Gap between filled and empty levels, defect formation energy and maximum shift of a host atom of oxygen interstitials

Here we compare 7 oxygen interstitials. For each one the table gives the gap between filled and empty levels, defect formation energy and maximum shift of a host atom. The values come from r2SCAN+D4 calculations in the unnamed code.

```
crystal,crystal structure,defect,gap between filled and empty levels (eV),defect formation energy (eV),max. shift of a host atom (Å)
InCuSe2,P-4m2,"O interstitial, cell of 33 atoms",0.1,-0.1,0.482
MgCdS2,P3m1,"O interstitial, cell of 37 atoms",2.5,-0.6,0.669
NaLiAsPN4,I-4,"O interstitial, cell of 33 atoms",3.3,0.9,0.521
Bi2SeO5,Aem2,"O interstitial, cell of 33 atoms",3.4,-0.5,0.548
NaMgF3,Pnma,"O interstitial, cell of 41 atoms",4.4,3.3,1.075
RbAsF6,R-3,"O interstitial, cell of 25 atoms",4.6,2.5,0.909
ThSiO4,I4_1/amd,"O interstitial, cell of 37 atoms",5.0,1.6,0.512
```

The O interstitial in ThSiO4 has the largest gap between filled and empty levels in the table, at 5.0 eV. The O interstitial in InCuSe2 has the smallest, at 0.1 eV. Crystals with a larger gap between filled and empty levels mostly have a higher defect formation energy as well. An exception is the O interstitial in ThSiO4 against the O interstitial in NaMgF3. Its gap between filled and empty levels is larger (5.0 eV against 4.4 eV), yet its defect formation energy is lower (1.6 eV against 3.3 eV).

The defects have no charge, and their energies assume exchange of atoms with the pure elements.